# Crystals of space group Fmm2 that contain iridium: lattice parameter c and lattice parameter b

We used VASP with r2SCAN to calculate the lattice parameter c and lattice parameter b of 6 crystals of space group Fmm2 that contain iridium. The table shows the values. The mean atomic mass is not a calculated result. It follows from the formula.

```
crystal    mean atomic mass (u)    c (Å)    b (Å)
Al3Cu2Ir                     67   8.5928   8.2969
Ni3IrRu4                     97   9.2086   8.3074
Co5Ir3Mo8                   102   9.3723  10.6764
PtIr7                       193   9.4748   8.9433
Co3Ir5Mo8                   119   9.5014  10.8248
Fe3Ni4Ir2                    87  10.9335  10.8385
```

- At 10.9335 Å, the lattice parameter c of Fe3Ni4Ir2 is the largest in the set. The lattice parameter c of Al3Cu2Ir is the smallest, at 8.5928 Å.
- The lattice parameter b and the lattice parameter c tend to rise together.
- The tendency does not hold for Co5Ir3Mo8 and PtIr7. Although the lattice parameter b of Co5Ir3Mo8 is larger (10.6764 Å against 8.9433 Å), its lattice parameter c is smaller (9.3723 Å against 9.4748 Å).